We calculated minimum direct gap, density and volume per atom for 11 crystals of space group P4/mbm with PBE, using GPAW 26.7.0. The table gives the results.

<table>
<tr><th>crystal</th><th>minimum direct gap (eV)</th><th>density (g/cm³)</th><th>volume per atom (Å³)</th></tr>
<tr><td>SrHfO3</td><td>3.87</td><td>7.40</td><td>14.09</td></tr>
<tr><td>NaTaO3</td><td>2.61</td><td>6.81</td><td>12.28</td></tr>
<tr><td>Sr2HfSnO6</td><td>2.78</td><td>6.81</td><td>13.85</td></tr>
<tr><td>GaTlTeSe</td><td>0.63</td><td>6.66</td><td>29.97</td></tr>
<tr><td>Sr2TiSnO6</td><td>2.00</td><td>5.63</td><td>12.92</td></tr>
<tr><td>LiNbO3</td><td>2.13</td><td>4.28</td><td>11.48</td></tr>
<tr><td>RbAlF4</td><td>6.97</td><td>3.56</td><td>14.63</td></tr>
<tr><td>Rb2BrF</td><td>3.60</td><td>3.47</td><td>32.28</td></tr>
<tr><td>KCaI3</td><td>3.66</td><td>3.41</td><td>44.77</td></tr>
<tr><td>KSrI3</td><td>3.47</td><td>3.38</td><td>49.84</td></tr>
<tr><td>KBaI3</td><td>3.30</td><td>3.30</td><td>56.15</td></tr>
</table>

A higher density generally goes with a smaller volume per atom in this set. Against this tendency, SrHfO3 has a higher density than LiNbO3 (7.40 g/cm³ against 4.28 g/cm³) and still a larger volume per atom (14.09 Å³ against 11.48 Å³). SrHfO3 takes up more volume per atom than LiNbO3, yet its mean atomic mass of 62.82 u, against 29.57 u, outweighs this and makes it the denser crystal. The mean density is 6.19 g/cm³ for the 5 crystals that contain oxygen and 3.96 g/cm³ for the remainder. Of the crystals listed, SrHfO3 has the highest density (7.40 g/cm³) and KBaI3 the lowest density (3.30 g/cm³). Down the group, the density declines steadily: KCaI3 3.41 g/cm³, KSrI3 3.38 g/cm³, KBaI3 3.30 g/cm³.